I ran MACE-MPA-0 calculations in MACE 0.3.16 for 6 crystals that contain fluorine, and the table collects their elastic constant C13 and bulk modulus.

| crystal | C13 (GPa) | bulk modulus (GPa) |
|---|---|---|
| MgF2 (rutile) | 53.42 | 87 |
| K2PdF4 (I4/mmm) | 26.35 | 40 |
| MnNiF6 (R-3) | 25.46 | 33 |
| Cu3PO4F3 (R3) | 22.55 | 31 |
| Pt3PO4F3 (R3) | 21.23 | 27 |
| Cs3CuF5 (P4/mbm) | 13.69 | 20 |

Whether I sort by bulk modulus or by elastic constant C13, the crystals come out in the same order.